The table lists the band gap and mean nearest-neighbour distance of 13 crystals of space group R3m. The values were calculated with TM in VASP 6.6.1. The mean atomic mass depends only on the formula. The calculations do not affect it.

```
crystal,mean atomic mass (u),band gap (eV),mean nearest-neighbour distance (Å)
Al2O3,20.4,4.234,1.87
Ti7VC4,36.2,0.000,2.06
KNbO3,36.0,2.484,2.07
Ti7TaC4,47.0,0.000,2.10
Ti7NbC4,39.7,0.000,2.11
In2O3,55.5,0.551,2.13
Ga2AsP,61.3,1.320,2.38
Al2AsP,40.0,1.359,2.38
Hf2InC,121.0,0.000,2.47
ZnBeTe2,82.4,1.782,2.48
ZnTe,96.5,1.642,2.62
AlCdBiTe,119.0,0.264,2.72
MgTe,76.0,2.828,2.78
```

The mean nearest-neighbour distance ranges from 1.87 Å for Al2O3 to 2.78 Å for MgTe. The mean nearest-neighbour distance and the mean atomic mass tend to rise together. A larger mean nearest-neighbour distance usually goes with a higher mean atomic mass. MgTe goes against this tendency when set beside Hf2InC. Its mean nearest-neighbour distance is larger (2.78 Å against 2.47 Å). Its mean atomic mass is lower (76.0 u against 121.0 u). Going down the group gives the series Ti7VC4 2.06 Å, Ti7NbC4 2.11 Å, Ti7TaC4 2.10 Å. The mean nearest-neighbour distance goes up at some steps and down at others.